The density of states near the Fermi level and Fermi velocity given here for 9 crystals of space group I4/mmm are results of AM05 calculations carried out with SIESTA. The crystal structures were relaxed with PBE before these calculations. The mean atomic mass column follows directly from the formula, not from the calculations.

| crystal | mean atomic mass (u) | DOS within 0.2 eV of the Fermi level (states/eV per atom) | mean Fermi velocity (×10⁵ m/s) |
|---|---|---|---|
| Zr2Ag | 96.8 | 0.631 | 3.992 |
| TaAs2 | 110.3 | 0.455 | 8.861 |
| FeNi2 | 57.7 | 0.876 | 3.468 |
| TiMo2 | 79.9 | 0.808 | 4.692 |
| TaNi2 | 99.4 | 0.448 | 4.014 |
| WMo2 | 125.2 | 0.572 | 6.979 |
| TaW2 | 182.9 | 0.414 | 7.548 |
| MnAu2 | 149.6 | 0.330 | 7.854 |
| NbMo2 | 94.9 | 0.478 | 7.662 |

Crystals with a higher mean atomic mass tend to have a lower density of states near the Fermi level. This does not hold for WMo2 and TaNi2. The mean atomic mass of WMo2 is higher, 125.2 u against 99.4 u, while its density of states near the Fermi level is higher, 0.572 states/eV per atom against 0.448 states/eV per atom. Averaged over the 3 crystals that contain tantalum, the density of states near the Fermi level is 0.439 states/eV per atom. Over the other crystals it is 0.616 states/eV per atom.